# Minimum direct gaps of crystals of two elements

Listed are 9 crystals of two elements with their minimum direct gaps, as calculated with SOGGA11-X in VASP. The calculations use structures relaxed earlier with r2SCAN. The column for mean atomic mass reflects the formula alone, not the calculations.

```
crystal             mean atomic mass (u)  minimum direct gap (eV)
SiO2 (P3_221)                         20                    9.963
CdS (zinc blende)                     72                    3.879
SiGe (zinc blende)                    50                    4.219
ZnTe (zinc blende)                    96                    3.954
Al2O3 (Cmc2_1)                        20                    8.004
Al2O3 (Cmcm)                          20                    8.859
ZnTe (P6_422)                         96                    2.864
Al2O3 (R-3c)                          20                   10.504
Al2O3 (C2/m)                          20                    9.274
```

Al2O3 (R-3c) has the largest minimum direct gap in the table, at 10.504 eV, and ZnTe (P6_422) the smallest, at 2.864 eV. The minimum direct gap broadly runs against the mean atomic mass: crystals whose mean atomic mass is higher mostly have a smaller minimum direct gap. The tendency does not hold for ZnTe (zinc blende) and CdS: the mean atomic mass of ZnTe (zinc blende) is higher (96 u against 72 u), while its minimum direct gap is larger (3.954 eV against 3.879 eV). The minimum direct gap averages 9.321 eV among the 5 crystals that contain oxygen and 3.729 eV among the rest.